## Calculated refractive index and elastic constant C33 of crystals that contain lithium

For 13 crystals that contain lithium, the refractive index and elastic constant C33 given below were obtained from PBEsol calculations carried out in the unnamed plane-wave code.

\begin{tabular}{lrrr}
\hline
crystal & structure & long-wavelength refractive index & C33 (GPa) \\
\hline
LiCdAgSiS4 & I-4 & 2.40 & 65.93 \\
Li2BeSnS4 & I-4 & 2.30 & 62.88 \\
LiGaSnS4 & I-4 & 2.37 & 46.49 \\
LiTaCu2Se4 & P-42m & 2.40 & 33.42 \\
Li2TaNbO6 & R-3 & 2.42 & 283.24 \\
Li2TaNbO6 & R3 & 2.31 & 252.38 \\
Li2GaInS4 & I-4 & 2.26 & 60.93 \\
LiCSN & R3m & 1.61 & 62.16 \\
LiYO2 & P6\_3/mmc & 1.86 & 223.09 \\
LiBS2 & I-42d & 2.36 & 83.31 \\
LiAlCd2Se4 & I-42m & 2.48 & 54.73 \\
LiAl3As2Se2 & P-4m2 & 2.64 & 68.42 \\
Li3TaSe3S & R3m & 1.84 & 14.89 \\
\hline
\end{tabular}

The refractive index shows no systematic dependence on the elastic constant C33 for these crystals. The highest refractive index in the table belongs to LiAl3As2Se2 (2.64), the lowest refractive index to LiCSN (1.61).